Here are 9 point defects in crystals that contain arsenic with their distance to the site's neighbours and change in volume per atom, all calculated with PBEsol in VASP 6.6.1.

| crystal | crystal structure | defect | mean distance to neighbours (Å) | change in volume (%) |
|---|---|---|---|---|
| Ga2InAs2P | Imm2 | Ge-doped, cell of 30 atoms | 2.482 | 0.813 |
| NbAs | I4_1md | Mo-doped, cell of 36 atoms | 2.580 | −0.480 |
| Al2Ga3As5 | R3m | P-doped, cell of 30 atoms | 2.379 | −0.805 |
| In4As3P | P-42m | 8.33% S, +1.6% biaxial strain in the (001) plane | 2.673 | 0.060 |
| GaInAs2 | R3m | S-doped, cell of 28 atoms | 2.572 | 0.099 |
| GaTlAsP | R3m | 25% Pb | 2.704 | 5.894 |
| Al2Ga2In3As7 | R3m | 14.3% Te | 2.817 | 5.776 |
| Ga5Sb3As2 | R3m | Te-doped, cell of 30 atoms | 2.711 | 0.966 |
| In6As5N | P31m | Al-doped, cell of 36 atoms | 1.895 | −1.490 |

As a rule, though not a strict one, a crystal with a larger distance to the site's neighbours also has a larger change in volume per atom. Against this tendency, Mo-doped NbAs has a larger distance to the site's neighbours than Ge-doped Ga2InAs2P (2.580 Å against 2.482 Å) and yet a smaller change in volume per atom (−0.480 % against 0.813 %).